## Calculated formation energy, lattice parameter a and density of states near the Fermi level, crystals of space group Fm-3m

Below: formation energy, lattice parameter a and density of states near the Fermi level for 6 crystals of space group Fm-3m, as calculated with rev-vdW-DF2 in VASP.

| crystal | formation energy (eV/atom) | a (Å) | DOS within 0.2 eV of the Fermi level (states/eV per atom) |
|---|---|---|---|
| CuPt7 | −0.0722 | 7.8272 | 1.241 |
| CuAg7 | 0.0403 | 8.0960 | 0.289 |
| CuAu7 | 0.0007 | 8.1515 | 0.315 |
| Sc6Ga2O | −1.0400 | 8.7043 | 1.037 |
| Sc6Al2O | −0.9728 | 8.7893 | 1.007 |
| Sc6In2O | −1.0087 | 8.9262 | 1.097 |

- The highest formation energy in the table was found for CuAg7, at 0.0403 eV/atom. The lowest formation energy was that of Sc6Ga2O, at −1.0400 eV/atom.
- The table showed a tendency for the formation energy to be lower in crystals whose lattice parameter a was larger.
- Against this tendency, the formation energy of CuAg7 (0.0403 eV/atom) was higher than that of CuPt7 (−0.0722 eV/atom), even though CuAg7 had the larger lattice parameter a (8.0960 Å against 7.8272 Å).
- The formation energy did not follow a single direction down the group: Sc6Al2O −0.9728 eV/atom, Sc6Ga2O −1.0400 eV/atom, Sc6In2O −1.0087 eV/atom.